# Shear modulus and density of crystals of space group I-4m2

For 18 crystals of space group I-4m2, the table gives the shear modulus and density as calculated with PET-OMAD-S in UPET.

| crystal | shear modulus (GPa) | density (g/cm³) |
|---|---|---|
| TaWMo2Si8 | 150.6 | 8.0 |
| In2BBi2P | 19.0 | 7.0 |
| SrCuAgGe2 | 38.1 | 6.9 |
| VWMo2Si8 | 156.3 | 6.9 |
| BaSrCu4O4 | 24.4 | 5.9 |
| Zn4BeTe5 | 25.1 | 5.6 |
| GaIn4SbAs4 | 24.0 | 5.6 |
| Si2Ge3Pb | 26.3 | 5.5 |
| Zn8Te4Se3S | 25.8 | 5.5 |
| AlSnBrN2 | 60.3 | 5.4 |
| YAl2In2N5 | 51.3 | 5.4 |
| LaLuV2O8 | 41.9 | 5.3 |
| NbGeO4 | 48.4 | 5.2 |
| Cd7Se2S5 | 15.6 | 5.1 |
| Al5BiSb4 | 28.1 | 4.6 |
| Y2AsPO8 | 58.7 | 4.5 |
| Si4SnC5 | 147.5 | 4.3 |
| BaSrSi4 | 32.1 | 4.0 |

- For the shear modulus, the extremes are VWMo2Si8 at 156.3 GPa and Cd7Se2S5 at 15.6 GPa.
- Sorting by density does not bring the shear modulus into any recognisable order for this set.
- Grouping the crystals helps here: the 5 that contain silicon have a mean shear modulus of 102.6 GPa, the rest a mean of 35.4 GPa.